### Data on films with (11-20) faces: ionisation energy, electron affinity and minimum direct gap

All ionisation energy, electron affinity and minimum direct gap values for the 7 films with (11-20) faces below were calculated in GPAW 26.7.0 at the HSE06@PBE level. The calculations start from structures that had already been relaxed with r2SCAN.

\begin{tabular}{lrrrrr}
\hline
crystal & crystal structure & film & ionisation energy (eV) & electron affinity (eV) & minimum direct gap (eV) \\
\hline
GeTe(11-20) & R3m & 10.4 Å & 5.002 & 3.98 & 1.2 \\
Li2S(11-20) & P6\_3/mmc & 3.9 Å & 5.389 & 1.51 & 3.9 \\
Ga2AsP(11-20) & R3m & 9.8 Å & 5.484 & 3.99 & 1.8 \\
GaBN2(11-20) & P3m1 & 7.2 Å & 6.055 & 2.77 & 3.3 \\
MgZn2Te3(11-20) & P3m1 & 4.4 Å & 6.087 & 2.75 & 3.3 \\
Cd2TeSe(11-20) & P3m1 & 4.4 Å & 6.230 & 3.31 & 2.9 \\
LiNbO3(11-20) & R3c & 10.3 Å & 8.164 & 3.05 & 5.1 \\
\hline
\end{tabular}

In general, a larger minimum direct gap goes along with a smaller electron affinity in this set. This is not without exceptions. LiNbO3(11-20), whose minimum direct gap of 5.1 eV is larger than that of MgZn2Te3(11-20) (3.3 eV), has an electron affinity of 3.05 eV, which is larger than the 2.75 eV of MgZn2Te3(11-20). Among the entries, LiNbO3(11-20) has the largest minimum direct gap at 5.1 eV, while GeTe(11-20) has the smallest, at 1.2 eV.